**The density and band gap of crystals that contain oxygen**

For 13 crystals that contain oxygen, the density and band gap were calculated with r2SCAN in VASP 6.6.1. The values are collected in the following table.

| crystal | structure | density (g/cm³) | band gap (eV) |
|---|---|---|---|
| AlHO2 | Pmn2_1 | 3.6 | 6.9 |
| Ba2TiTaO6 | P4/mmm | 7.5 | 0.0 |
| ReMoO6 | P4/mmm | 5.8 | 0.0 |
| CsKPO3F | Pnma | 3.5 | 5.5 |
| Ca2ZrHfO6 | Fm-3m | 5.4 | 4.1 |
| CaH2CClO3 | C2/m | 2.4 | 4.0 |
| BaPdPb2O4 | I4/mmm | 8.9 | 0.0 |
| InAu2BiO4 | P-3m1 | 9.8 | 0.6 |
| Sr2ZrGeO6 | Fm-3m | 5.8 | 4.8 |
| LaSiO | R-3m | 5.0 | 0.6 |
| LaInO3 | cubic perovskite | 7.1 | 2.4 |
| RbSn4P3O12 | F-43c | 3.9 | 4.2 |
| SrZrAl2O6 | P4/mmm | 5.5 | 2.1 |

For most pairs of crystals, the one with the higher density has the smaller band gap. The trend does not hold for Sr2ZrGeO6 and LaSiO. Although the density of Sr2ZrGeO6 is higher, at 5.8 g/cm³ compared with 5.0 g/cm³, its band gap is larger: 4.8 eV against 0.6 eV.

Calculations such as these cannot establish that every crystal here can be made, and some of the crystals exist only on paper.